Below are 13 crystals that contain chromium. The volume per atom and density in the table come from PBE calculations run in VASP.

```
crystal         structure  volume per atom (Å³)  density (g/cm³)
CsCrBr3  cubic perovskite                  30.9              4.6
CrInF3   cubic perovskite                  15.2              4.9
MnCrAs             P4/nmm                  13.5              7.4
CrB3S2             P6/mmm                  17.9              2.3
CsCr            CsCl type                  49.1              3.1
Cr3BP               Pm-3m                  13.8              4.8
Cr2W               P6/mmm                  13.6             11.7
Mn3Cr               Fm-3m                  10.9              8.2
Sc3Cr               Fm-3m                  19.9              3.9
RbCrBr3  cubic perovskite                  31.3              4.0
CrIn2N2              Pmm2                  17.8              5.8
CrCuTe3            P6/mmm                  32.3              5.1
Cr2Ni         cubic Laves                  11.8              7.7
```

Cr2W has the highest density in the table at 11.7 g/cm³, and CrB3S2 the lowest density at 2.3 g/cm³. The volume per atom and the density tend to move in opposite directions in this table. An exception to this is CrCuTe3 compared with CrB3S2. Its volume per atom is larger (32.3 Å³ against 17.9 Å³), and still its density (5.1 g/cm³) is higher than that of CrB3S2 (2.3 g/cm³). Density is mean atomic mass divided by volume per atom. For CrCuTe3 the volume per atom is larger than for CrB3S2, but the mean atomic mass is 99.67 u against 24.76 u, and that is enough to make CrCuTe3 the denser crystal. Cr3BP and Cr2W have nearly the same volume per atom (13.8 Å³ and 13.6 Å³), but clearly different densities: 4.8 g/cm³ and 11.7 g/cm³.